# Results for crystals of three elements: shear modulus, elastic constant C13 and elastic constant C33

For 15 crystals of three elements I calculated the shear modulus, elastic constant C13 and elastic constant C33 with PBE, using SIESTA. The results are in the table.

| crystal | shear modulus (GPa) | C13 (GPa) | C33 (GPa) |
|---|---|---|---|
| NaLiS (P6_3/mmc) | 21 | 19 | 30.5 |
| Al2SbAs (R3m) | 34 | 28 | 116.4 |
| LiRuN (P6_3mc) | 33 | 37 | 83.6 |
| AlIn2As3 (I-4m2) | 29 | 40 | 79.0 |
| NaCdO2 (P4/mmm) | 41 | 43 | 182.7 |
| CdHgS2 (P4/mmm) | 30 | 48 | 115.1 |
| LaAl3Ag2 (P6/mmm) | 50 | 50 | 164.5 |
| ZnPtGe2 (P-3m1) | 26 | 51 | 174.1 |
| Li2HfN2 (P-3m1) | 116 | 53 | 176.9 |
| Ga2PN (P-4m2) | 64 | 72 | 157.2 |
| GaCuO2 (P6_3/mmc) | 53 | 91 | 438.4 |
| TiSiC2 (R3m) | 67 | 92 | 356.6 |
| Mg3Cu2O5 (I4/mmm) | 89 | 101 | 264.5 |
| HfTiN2 (P4/mmm) | 168 | 109 | 573.8 |
| TaCo2Rh (P4/mmm) | 138 | 182 | 368.5 |

The shear modulus ranged from 21 GPa for NaLiS up to 168 GPa for HfTiN2. Crystals with a higher elastic constant C13 mostly had a higher shear modulus as well. ZnPtGe2 and Al2SbAs did not fit this. The elastic constant C13 of ZnPtGe2 was higher (51 GPa against 28 GPa), but its shear modulus was lower, 26 GPa against 34 GPa. For the 4 crystals that contain nitrogen, the shear modulus averaged 95 GPa, compared with 53 GPa for the remaining ones.